**Table of maximum atomic spin moment, lattice parameter c and formation energy for crystals of space group I4_1md that contain oxygen**

For 11 crystals of space group I4_1md that contain oxygen, I calculated the maximum atomic spin moment, lattice parameter c and formation energy with PBE+U as implemented in VASP 6.6.1. The results are collected in the following table.

```
crystal  max. spin moment of an atom (μB)  c (Å)  formation energy (eV/atom)
TaCrO4                               2.94  6.111                       -2.95
NbCrO4                               2.93  6.122                       -2.75
TaFeO4                               4.30  6.136                       -2.66
TaCoO4                               3.06  6.143                       -2.43
TaVO4                                1.90  6.168                       -3.05
VIrO4                                1.29  6.209                       -1.86
FeSbO4                               4.30  6.250                       -1.84
VSbO4                                1.89  6.311                       -2.23
Cr2NiO4                              2.92  8.263                       -2.04
Cr2FeO4                              3.72  8.341                       -2.17
Fe2NiO4                              4.29  8.427                       -1.53
```

Looking at the formation energies and lattice parameters c together, a higher formation energy is mostly accompanied by a larger lattice parameter c. This does not hold for FeSbO4 and Cr2FeO4. Although the formation energy of FeSbO4 is higher (-1.84 eV/atom compared with -2.17 eV/atom), its lattice parameter c of 6.250 Å is smaller than the 8.341 Å of Cr2FeO4. Of the crystals in the table, Fe2NiO4 has the highest formation energy (-1.53 eV/atom) and TaVO4 the lowest (-3.05 eV/atom). The mean formation energy is -2.77 eV/atom among the 4 crystals that contain tantalum and -2.06 eV/atom among the others.